Here are 19 crystals that contain copper, each with its volume per atom, formation energy and density of states near the Fermi level as calculated by PBEsol. The calculations were run in VASP 6.6.1.

| crystal | volume per atom (Å³) | formation energy (eV/atom) | DOS within 0.2 eV of the Fermi level (states/eV per atom) |
|---|---|---|---|
| MnCrInCu (P4mm) | 15.0 | 0.39 | 0.72 |
| MgHfCu2S4 (P-3m1) | 20.0 | −0.77 | 0.44 |
| Cu3AsSe3S (R3m) | 18.9 | −0.02 | 0.61 |
| InCuPd2 (Heusler) | 15.0 | −0.39 | 0.41 |
| CuPt (R-3m) | 13.4 | −0.16 | 0.42 |
| CdCuO2 (P2_1/m) | 12.8 | −0.78 | 0.19 |
| TlCu2S2 (I4/mmm) | 18.3 | −0.29 | 0.54 |
| CuRu2 (P4/mmm) | 14.9 | 1.14 | 1.45 |
| TaCu6W (P-6m2) | 12.8 | 0.29 | 0.76 |
| Cu3AuGe4 (P2/m) | 16.1 | 0.03 | 0.33 |
| CuAg2Ru (P3m1) | 14.5 | 0.29 | 0.81 |
| SrMnCuAs2 (I-4m2) | 19.3 | −0.55 | 0.40 |
| CaZn4Cu (Cmmm) | 16.3 | −0.23 | 0.42 |
| YCuO3 (cubic perovskite) | 10.4 | −1.94 | 0.20 |
| Cu3Pd (Cu3Au type) | 12.2 | −0.10 | 0.37 |
| Cd3Cu5 (Pmm2) | 14.6 | 0.13 | 0.32 |
| Mg2CuCl2O2 (I4/mmm) | 14.7 | −1.49 | 0.13 |
| Cu3AuSn4 (C2/m) | 19.4 | −0.11 | 0.32 |
| CoCu2 (CdI2 type) | 11.0 | 0.10 | 0.78 |

Of all the crystals in the table, CuRu2 has the highest density of states near the Fermi level, at 1.45 states/eV per atom, and Mg2CuCl2O2 has the lowest, at 0.13 states/eV per atom. There is a general tendency in the table for a higher density of states near the Fermi level to go along with a higher formation energy. Compare TlCu2S2 and Cd3Cu5: the density of states near the Fermi level is higher for TlCu2S2 (0.54 states/eV per atom, against 0.32 states/eV per atom), while the formation energy is lower (−0.29 eV/atom, against 0.13 eV/atom). Of the crystals in the table, 3 contain oxygen. Their mean density of states near the Fermi level is 0.17 states/eV per atom, against 0.57 states/eV per atom for the others.